**Table of crystals that contain silicon with maximum atomic spin moment, degree of spin polarisation near the Fermi level and volume per atom**

We calculated the maximum atomic spin moment, degree of spin polarisation near the Fermi level and volume per atom of 6 crystals that contain silicon. The method was SCAN. The calculations ran in VASP. The column with the mean atomic mass needs no calculation. The formula determines it.

| crystal | structure | max. spin moment of an atom (μB) | degree of spin polarisation (%) | volume per atom (Å³) | mean atomic mass (u) |
|---|---|---|---|---|---|
| CoSi | CsCl type | 0.933 | 43.11 | 10.42 | 43.51 |
| V2CoNiSi2 | R3m | 0.906 | 90.64 | 13.09 | 45.95 |
| VFe2Si | Heusler | 0.690 | 88.46 | 10.80 | 47.68 |
| MnFe2Si | Heusler | 2.825 | 99.92 | 10.53 | 48.68 |
| V2NiIrSi2 | R3m | 1.060 | 99.10 | 14.37 | 68.16 |
| V2NiPtSi2 | R3m | 1.671 | 96.59 | 14.63 | 68.64 |

No crystal in the table has a maximum atomic spin moment above that of MnFe2Si, which is 2.825 μB. No crystal has one below that of VFe2Si, which is 0.690 μB. As a rule, a larger maximum atomic spin moment goes with a higher degree of spin polarisation near the Fermi level in this table. Not every pair follows the trend. For CoSi, the maximum atomic spin moment is 0.933 μB and the degree of spin polarisation near the Fermi level is 43.11 %. For V2CoNiSi2, they are 0.906 μB and 90.64 %. So CoSi has the larger maximum atomic spin moment but the lower degree of spin polarisation near the Fermi level.